Band gap, volume per atom and density of crystals that contain silver

Using VASP and HSE06, the band gap, volume per atom and density were calculated for 8 crystals that contain silver. The results are tabulated below. The mean atomic mass column follows from the formula of each crystal and is included for reference.

| crystal | structure | band gap (eV) | volume per atom (Å³) | density (g/cm³) | mean atomic mass (u) |
|---|---|---|---|---|---|
| ZnAg2SiS4 | I-4 | 2.822 | 21.025 | 4.32 | 54.68 |
| Cd2Ag4GeSnS8 | Pm | 1.640 | 24.037 | 4.77 | 69.01 |
| GaInCd4Ag2Se8 | Amm2 | 1.302 | 27.835 | 5.52 | 92.61 |
| AlGaAg2Te4 | Pc | 1.503 | 30.834 | 5.54 | 102.86 |
| Mg2AlAgSe4 | I-42m | 2.871 | 25.516 | 4.06 | 62.42 |
| MgAg2SnTe4 | I-4 | 1.143 | 33.716 | 5.35 | 108.64 |
| InCdAgSe3 | Cc | 0.909 | 28.558 | 5.54 | 95.34 |
| ScAg2AsS4 | P2/m | 0.844 | 19.218 | 5.01 | 57.98 |

Crystals with a higher density tend to have a higher mean atomic mass as well, although the trend is not without exceptions. One departure concerns InCdAgSe3 and MgAg2SnTe4. The density is 5.54 g/cm³ for InCdAgSe3 and 5.35 g/cm³ for MgAg2SnTe4, while the mean atomic mass is 95.34 u and 108.64 u respectively, so the mean atomic mass of InCdAgSe3 is lower despite the higher density. The lower density of MgAg2SnTe4 compared with InCdAgSe3, despite its heavier atoms, follows from the volume per atom: 33.716 Å³ for MgAg2SnTe4 against 28.558 Å³ for InCdAgSe3. As density equals mean atomic mass over volume per atom, this fully explains the result. For the 3 entries that contain sulfur, the density averages 4.70 g/cm³. The corresponding mean for the other entries is 5.20 g/cm³.